# Calculated transverse speed of sound and Poisson's ratio of crystals of three elements

The transverse speed of sound and Poisson's ratio of 6 crystals of three elements are shown below. They were computed with UPET at the PET-MAD-S 1.6 level.

| crystal | transverse speed of sound (km/s) | Poisson's ratio |
|---|---|---|
| NbMoTe3 (P2_1/m) | 2.0 | 0.270 |
| W3P2N (R32) | 3.1 | 0.296 |
| BeInAs (P6_3/mmc) | 1.8 | 0.313 |
| Cd2AsCl (R3m) | 1.6 | 0.349 |
| Ga4AsN3 (P-43m) | 3.7 | 0.257 |
| ZnCdTe2 (I-42d) | 1.8 | 0.316 |

Of the crystals in the table, Cd2AsCl has the highest Poisson's ratio, at 0.349. Ga4AsN3 has the lowest, at 0.257. The table shows a tendency. The higher the transverse speed of sound, the lower the Poisson's ratio, in most cases. The tendency does not hold for W3P2N and NbMoTe3. The transverse speed of sound of W3P2N is higher: 3.1 km/s against 2.0 km/s. But its Poisson's ratio is higher: 0.296 against 0.270.